The values of mean nearest-neighbour distance and basal-plane product of resistivity and mean free path shown here for 8 crystals that contain copper were obtained from calculations with PBE, run in GPAW. The mean atomic mass is not a result of the calculations, but follows directly from the chemical formula.

```
crystal  structure  mean atomic mass (u)  mean nearest-neighbour distance (Å)  basal-plane product of resistivity and mean free path (×10⁻¹⁶ Ω m²)
NiCu        P4/mmm                 61.12                                2.510                                                                5.999
CuIr       WC type                127.88                                2.671                                                                6.000
CoCu        P4/mmm                 61.24                                2.471                                                                7.237
CuAu        P4/mmm                130.26                                2.750                                                                8.361
Al2Cu    CdI2 type                 39.17                                2.581                                                                8.745
AlCu        P4/mmm                 45.26                                2.630                                                                9.027
CuPd     CsCl type                 84.98                                2.615                                                                9.656
NbCu     NiAs type                 78.23                                2.488                                                               23.169
```

In this table, basal-plane product of resistivity and mean free path and mean nearest-neighbour distance show no clear relation to each other. Among these crystals, NbCu has the largest basal-plane product of resistivity and mean free path, 23.169 ×10⁻¹⁶ Ω m², and NiCu has the smallest, 5.999 ×10⁻¹⁶ Ω m².